## Table of elastic constant C12 and maximum atomic spin moment: crystals with the Heusler structure

Unnamed-code calculations with r2SCAN gave the elastic constant C12 and maximum atomic spin moment of the 15 crystals with the Heusler structure set out in the table.

<table>
<tr><th>crystal</th><th>C12 (GPa)</th><th>max. spin moment of an atom (μB)</th></tr>
<tr><td>CrGaCo2</td><td>187.7</td><td>1.654</td></tr>
<tr><td>MnGaNi2</td><td>185.1</td><td>3.654</td></tr>
<tr><td>MnNi2Ge</td><td>169.4</td><td>3.678</td></tr>
<tr><td>FeCo2Ge</td><td>166.4</td><td>3.143</td></tr>
<tr><td>GaFeCo2</td><td>159.8</td><td>2.949</td></tr>
<tr><td>MnGaCo2</td><td>153.3</td><td>2.945</td></tr>
<tr><td>MnNi2Sb</td><td>145.7</td><td>3.862</td></tr>
<tr><td>Al2CoPt</td><td>142.6</td><td>1.324</td></tr>
<tr><td>MnNi2Sn</td><td>142.2</td><td>3.848</td></tr>
<tr><td>MnCo2Sb</td><td>140.3</td><td>3.597</td></tr>
<tr><td>InFeCo2</td><td>132.7</td><td>3.063</td></tr>
<tr><td>FeCo2Pb</td><td>131.9</td><td>3.201</td></tr>
<tr><td>Ti2VPt</td><td>113.8</td><td>1.553</td></tr>
<tr><td>AlFeCo2</td><td>65.1</td><td>2.946</td></tr>
<tr><td>ErYCu2</td><td>50.6</td><td>2.869</td></tr>
</table>

The highest elastic constant C12 in the table belongs to CrGaCo2 (187.7 GPa), and the lowest to ErYCu2 (50.6 GPa). As far as this table goes, knowing the maximum atomic spin moment of a crystal tells one little about its elastic constant C12. The 4 crystals that contain gallium have a mean elastic constant C12 of 171.5 GPa, against 127.3 GPa for the others. Replacing one element by its heavier neighbour in the same group does not shift the elastic constant C12 consistently one way, as AlFeCo2 65.1 GPa, GaFeCo2 159.8 GPa, InFeCo2 132.7 GPa shows.